Lattice parameter a, formation energy and minimum optical phonon frequency for a set of crystals of space group Cmm2 that contain sulfur

I calculated lattice parameter a, formation energy and minimum optical phonon frequency for 9 crystals of space group Cmm2 that contain sulfur with PET-OMat-S, using UPET 0.3.1. The results are collected in the table below.

| crystal | a (Å) | formation energy (eV/atom) | min. optical phonon at Γ (cm⁻¹) |
|---|---|---|---|
| Cu8Te3SeS4 | 6.181 | 0.128 | −109 |
| In8Te6SeS | 7.145 | −0.336 | −30 |
| NbCu3Te2S2 | 7.962 | −0.298 | 38 |
| Mg3HgSe2S2 | 8.355 | −1.030 | 39 |
| Li3NbTe2S2 | 8.305 | −0.878 | 45 |
| MgCd3Se2S2 | 8.494 | −0.804 | 46 |
| Mg3Zn3Cd2S8 | 7.996 | −0.991 | 58 |
| MnCu3Se2S2 | 7.628 | −0.339 | 65 |
| NiCu3Se2S2 | 7.395 | −0.152 | 67 |

I find the largest lattice parameter a for MgCd3Se2S2 (8.494 Å) and the smallest for Cu8Te3SeS4 (6.181 Å). Crystals with a larger lattice parameter a mostly have a lower formation energy.

This does not hold for MgCd3Se2S2 and Mg3Zn3Cd2S8. Although MgCd3Se2S2 has the larger lattice parameter a (8.494 Å against 7.996 Å), its formation energy of −0.804 eV/atom is higher than that of Mg3Zn3Cd2S8, −0.991 eV/atom. The lattice parameter a hardly separates NbCu3Te2S2 from Mg3Zn3Cd2S8 (7.962 Å against 7.996 Å). The formation energy, however, does: −0.298 eV/atom for NbCu3Te2S2, −0.991 eV/atom for Mg3Zn3Cd2S8. Among the entries, 3 crystals contain magnesium. Their mean lattice parameter a comes to 8.282 Å, while the remaining crystals give 7.436 Å. Where the phonon table shows a negative frequency, the mode is in fact imaginary. This tells me the structure cannot remain stable in this form.